### Lattice parameters a across a set of crystals of space group P6/mmm that contain germanium

In this section we turn to 9 crystals of space group P6/mmm that contain germanium, whose lattice parameters a were calculated with PBEsol using the unnamed plane-wave code and are set out in the table below. Of the quantities in the table, only the mean atomic mass is not a calculated result, being given by the formula of each crystal.

| crystal | mean atomic mass (u) | a (Å) |
|---|---|---|
| LaPd2Ge3 | 94.94 | 5.5146 |
| MgCo6Ge6 | 62.59 | 4.9931 |
| Mn3ZnGe2 | 62.58 | 5.0165 |
| NbRh6Ge6 | 88.17 | 5.3509 |
| NiGe | 65.66 | 4.9421 |
| TiCo6Ge6 | 64.40 | 4.9563 |
| GaRu3Ge2 | 86.37 | 5.3647 |
| HfFe6Ge6 | 73.03 | 4.9519 |
| NbIr6Ge6 | 129.39 | 5.4222 |

The mean atomic mass broadly follows the lattice parameter a, so that crystals whose lattice parameter a is larger tend to have a mean atomic mass that is higher too. A departure from this tendency is seen for Mn3ZnGe2 and NiGe. Of the two, Mn3ZnGe2 has the larger lattice parameter a, 5.0165 Å compared with 4.9421 Å, whereas its mean atomic mass, 62.58 u, is lower than the 65.66 u of NiGe. Of the crystals listed, LaPd2Ge3 has the largest lattice parameter a, 5.5146 Å, and NiGe the smallest, at 4.9421 Å.